Table of density of states near the Fermi level and distance to the site's neighbours, calculated with PBEsol in VASP, covering 12 point defects in crystals that contain copper.

| crystal | crystal structure | defect | DOS within 0.4 eV of the Fermi level (states/eV per atom) | mean distance to neighbours (Å) |
|---|---|---|---|---|
| CuSnO2 | P4/nmm | 12.5% Li | 0.314 | 1.9880 |
| Ba2CuHgO4 | P4/mmm | Ag-doped, cell of 32 atoms | 0.097 | 2.0681 |
| Cu3AsS4 | P-43m | Se-doped, cell of 32 atoms | 0.389 | 2.3879 |
| BeCu2GeSe4 | I-42m | Sb-doped, cell of 32 atoms | 0.228 | 2.5060 |
| Co2Cu | P2/m | 25% Pd | 1.152 | 2.5215 |
| Hf2ZnCuSi4 | P-4m2 | Ga-doped, cell of 32 atoms | 0.186 | 2.5579 |
| NbCu | NiAs type | Ta-doped, cell of 32 atoms | 0.842 | 2.5661 |
| Ta2Cu3 | I4/mmm | Ni-doped, cell of 25 atoms | 0.770 | 2.6351 |
| Cu4Ag3Pt | Pmm2 | 25% Pd | 0.392 | 2.7104 |
| CuAu | P4/mmm | 25% Ag | 0.296 | 2.7213 |
| CuAu2 | P-3m1 | Zn-doped, cell of 27 atoms | 0.293 | 2.7733 |
| Cu2AgSn | Amm2 | 12.5% As | 0.276 | 2.8074 |

Between the distance to the site's neighbours and the density of states near the Fermi level there is no clear connection in this set. Ga-doped Hf2ZnCuSi4 and Ta-doped NbCu have nearly the same distance to the site's neighbours (2.5579 Å and 2.5661 Å) but clearly different densities of states near the Fermi level (0.186 states/eV per atom and 0.842 states/eV per atom). Cu2AgSn with 12.5% As has the largest distance to the site's neighbours, at 2.8074 Å. CuSnO2 with 12.5% Li has the smallest, at 1.9880 Å.